Calculated maximum shift of a host atom and maximum atomic spin moment of point defects in crystals that contain oxygen

The table lists the maximum shift of a host atom and maximum atomic spin moment of 11 point defects in crystals that contain oxygen, calculated with r2SCAN in the unnamed plane-wave code.

| crystal | crystal structure | defect | max. shift of a host atom (Å) | max. spin moment of an atom (μB) |
|---|---|---|---|---|
| CoMoTeO6 | – | Mo vacancy, sheet, cell of 35 atoms | 1.853 | 2.7 |
| NbV3O8 | Cmmm | O interstitial, cell of 25 atoms | 0.453 | 1.3 |
| Mg6NiO8 | Fm-3m | Mg interstitial, cell of 31 atoms | 0.248 | 0.9 |
| InCuO2 | P6_3/mmc | Cu-on-In antisite, cell of 32 atoms | 0.093 | 0.8 |
| Li2ZrTeO6 | R3 | Te vacancy, cell of 39 atoms | 0.516 | 0.8 |
| Ga2O3 | C2/m | Ga vacancy (6-fold site), cell of 29 atoms | 0.386 | 0.7 |
| ZrHfO4 | I-4m2 | Zr vacancy, cell of 29 atoms | 0.298 | 0.7 |
| Y2Sc4O9 | R3 | Sc vacancy (5-fold site), cell of 59 atoms | 1.359 | 0.5 |
| MgZn2O3 | Pmm2 | Zn vacancy (site 1 of 3), cell of 23 atoms | 0.284 | 0.4 |
| Mg7ZnO8 | Cmmm | Mg vacancy (site 3 of 4), cell of 63 atoms | 0.186 | 0.2 |
| Sc2O3 | Ia-3 | Sc interstitial, cell of 41 atoms | 0.624 | 0.2 |

No consistent trend connects the maximum shift of a host atom with the maximum atomic spin moment here.